### A table of densities of states near the Fermi level for crystals that contain aluminium

The table below lists the densities of states near the Fermi level of 8 crystals that contain aluminium, calculated with AM05+SOC in VASP 6.6.1. The structures themselves were relaxed with r2SCAN, not with the method used for the values. The mean atomic mass column needs no calculation of the crystal. The formula fixes it.

```
crystal	mean atomic mass (u)	DOS within 0.2 eV of the Fermi level (states/eV per atom)
Cr2AlN (P6_3/mmc)	36.25	1.140
V3Al2WC2 (P3m1)	51.83	0.545
NbAlCo2 (Heusler)	59.44	0.476
Ti2AlN (P6_3/mmc)	34.18	0.463
Al3Cu3Ir2 (P3m1)	82.00	0.338
AlSb3PN3 (P3m1)	58.16	0.130
AlIn3PN3 (P3m1)	55.55	0.086
AlGa3PN3 (P3m1)	38.64	0.053
```

Among these crystals, AlGa3PN3 has the lowest density of states near the Fermi level (0.053 states/eV per atom) and Cr2AlN the highest (1.140 states/eV per atom). The mean atomic mass does not follow the density of states near the Fermi level in any clear way here. The 3 crystals that contain phosphorus have a mean density of states near the Fermi level of 0.090 states/eV per atom, the others one of 0.592 states/eV per atom.